Table of mean nearest-neighbour distance and extinction coefficient at 589 nm for crystals of two elements

Calculations with TPSS in VASP gave the mean nearest-neighbour distance and extinction coefficient at 589 nm of 6 crystals of two elements shown in the table.

\begin{tabular}{lrrr}
\hline
crystal & structure & mean nearest-neighbour distance (Å) & extinction coefficient at 589 nm \\
\hline
Ni3Pt & Cu3Au type & 2.56 & 4.598 \\
In2S3 & Cc & 2.48 & 0.118 \\
Ga2S3 & Cc & 2.26 & 0.030 \\
AlAs & wurtzite & 2.47 & 0.014 \\
Ta2O5 & C2/m & 1.89 & 0.000 \\
AlN & wurtzite & 1.90 & 0.000 \\
\hline
\end{tabular}

A higher extinction coefficient at 589 nm mostly goes with a larger mean nearest-neighbour distance. Ga2S3 departs from the tendency relative to AlAs: extinction coefficient at 589 nm 0.030 against 0.014, mean nearest-neighbour distance 2.26 Å against 2.47 Å. Its mean nearest-neighbour distance is thus smaller although its extinction coefficient at 589 nm is higher.